### Crystals that contain carbon: Young's modulus, minimum optical phonon frequency, bulk modulus and formation energy

Using PET-MAD-S 1.6 in UPET, we calculated the Young's modulus, minimum optical phonon frequency, bulk modulus and formation energy of 13 crystals that contain carbon, and the results are listed below.

| crystal | structure | Young's modulus (GPa) | min. optical phonon at Γ (cm⁻¹) | bulk modulus (GPa) | formation energy (eV/atom) |
|---|---|---|---|---|---|
| Si4CN3 | Cmmm | 278.6 | −415.65 | 219 | 0.305 |
| Ga2InAg3C3 | P-62m | 129.3 | 44.83 | 107 | 0.555 |
| Ta2NbWC4 | R3m | 368.4 | 65.12 | 280 | −0.488 |
| Ca2Y2Sb2C | P-6m2 | 63.5 | 70.22 | 51 | −0.635 |
| SiSn2C5 | P3m1 | 67.7 | 73.37 | 155 | 1.091 |
| HfSi3Ge2C2 | Cm | 181.9 | 81.59 | 125 | 0.036 |
| TiSi2C3 | P6_3mc | 301.4 | 91.07 | 190 | −0.260 |
| WMoC | P2_1/c | 305.4 | 96.28 | 296 | −0.103 |
| TaW2CN2 | P-6m2 | 426.5 | 109.42 | 291 | −0.586 |
| Si6SnC | R3m | 141.1 | 120.23 | 96 | 0.272 |
| VWCN | Pmn2_1 | 554.7 | 165.74 | 311 | −0.681 |
| NbVCN | P-6m2 | 210.5 | 192.63 | 235 | −0.812 |
| TiSiC2 | P-4m2 | 214.8 | 294.46 | 190 | −0.208 |

For Young's modulus, the extremes are VWCN (554.7 GPa), with the highest value, and Ca2Y2Sb2C (63.5 GPa), with the lowest value. There is a general tendency for the bulk modulus to be higher in crystals whose Young's modulus is higher.

Counterexample: TiSi2C3, Young's modulus 301.4 GPa, bulk modulus 190 GPa, against NbVCN, Young's modulus 210.5 GPa, bulk modulus 235 GPa. The Young's modulus is higher for TiSi2C3, the bulk modulus lower. On average, the Young's modulus is 413.8 GPa for the 4 crystals that contain tungsten, and 176.5 GPa for the others. Negative values in the phonon frequency table are imaginary frequencies. Where they appear, the structure is not stable as given. These calculations do not tell us whether all of these crystals can actually be made, and some of them exist only on paper.